Band gap and volume per atom of crystals that contain calcium

Table 1 lists the band gap and volume per atom of 7 crystals that contain calcium, calculated at the MS-PBEl level with VASP 6.6.1. Mean atomic masses were taken from the formulas and are not results of the calculations.

```
crystal     structure  mean atomic mass (u)  band gap (eV)  volume per atom (Å³)
BaCaLi2Bi2      P-3m1                 101.5          0.346                  29.9
CaInAsO        P6_3mc                  61.5          1.025                  22.0
CaGaAsO        P6_3mc                  50.2          1.720                  19.5
CaAlAsO        P6_3mc                  39.5          2.470                  19.2
CaF2             Pnnm                  26.0          7.374                  16.8
CaF2           rutile                  26.0          7.375                  16.8
CaF2         fluorite                  26.0          7.798                  14.2
```

There is a clear tendency for the volume per atom to be smaller in crystals whose band gap is larger.

Some of these crystals exist only on paper, and calculations of this kind cannot tell whether all of them can be made.